**Electron affinity, band gap and ionisation energy across films that contain gallium**

Here is a table of 9 films that contain gallium with their electron affinity, band gap and ionisation energy, all calculated with vdW-DF2 in SIESTA. Before these calculations, the structures had been relaxed with a different method, PBEsol.

```
crystal,crystal structure,film,electron affinity (eV),band gap (eV),ionisation energy (eV)
InGaZnO4(11-20),R3m,5.0 Å,4.96,1.1,6.1
AlGaInN3(11-20),P3m1,9.8 Å,4.51,1.1,5.6
Ga2O3(100),C2/m,6.0 Å,5.28,2.1,7.4
GaAgSe2(110),I-42d,4.2 Å,4.00,2.2,6.2
GaInP2(110),I-42d,6.0 Å,4.79,0.7,5.5
Al2Ga2InP5(11-20),R3m,7.8 Å,4.12,1.5,5.6
GaInSbAs(11-20),R3m,8.6 Å,4.01,0.8,4.8
GaN(10-10),wurtzite,8.3 Å,4.30,1.6,5.9
GaInN2(11-20),P3m1,8.4 Å,4.92,0.7,5.6
```

The ionisation energy is highest for Ga2O3(100), with 7.4 eV, and lowest for GaInSbAs(11-20), with 4.8 eV. The ionisation energy and the band gap broadly move together here. A higher ionisation energy usually means a larger band gap, though not in every case. InGaZnO4(11-20) and Al2Ga2InP5(11-20) are a case where the trend breaks. Although InGaZnO4(11-20) has the higher ionisation energy, at 6.1 eV versus 5.6 eV, its band gap is smaller, at 1.1 eV versus 1.5 eV. If you take only the 6 crystals that contain indium, their mean ionisation energy is 5.5 eV. For the others it is 6.5 eV.